In this example, GPAW and rSCAN were used to calculate the mean nearest-neighbour distance and effective electron mass for 14 crystals of three elements, and the results are collected in the table below.

| crystal | structure | mean nearest-neighbour distance (Å) | electron mass (mₑ) |
|---|---|---|---|
| Li2CN2 | I4/mmm | 1.56 | 0.73 |
| MgZn2O3 | P3m1 | 1.97 | 0.25 |
| SrSiO3 | cubic perovskite | 1.98 | 0.33 |
| B3Sb2As | P3m1 | 2.16 | 0.30 |
| Li2GeS3 | Cmc2_1 | 2.27 | 0.74 |
| MgZn2S3 | P3m1 | 2.34 | 0.21 |
| MgZn2Se3 | P3m1 | 2.47 | 0.15 |
| HfRhP | half-Heusler | 2.57 | 0.65 |
| TaCu3Te4 | P-43m | 2.61 | 0.98 |
| Mg3AsP | Cmme | 2.61 | 0.29 |
| KNbSe3 | R3m | 2.63 | 0.45 |
| MgZn2Te3 | P3m1 | 2.67 | 0.13 |
| Na4BrCl3 | Pm-3m | 2.85 | 0.38 |
| NaLi3I4 | Pm-3m | 3.08 | 0.31 |

The largest effective electron mass belongs to TaCu3Te4, at 0.98 mₑ. At the other end sits MgZn2Te3, whose effective electron mass of 0.13 mₑ is the smallest in the table. In this set of crystals, the mean nearest-neighbour distance does not tell us much about the effective electron mass. The two show no clear connection. Two crystals, HfRhP and Mg3AsP, have nearly equal mean nearest-neighbour distance (2.57 Å, 2.61 Å). Their effective electron mass, on the other hand, is clearly different: 0.65 mₑ compared with 0.29 mₑ.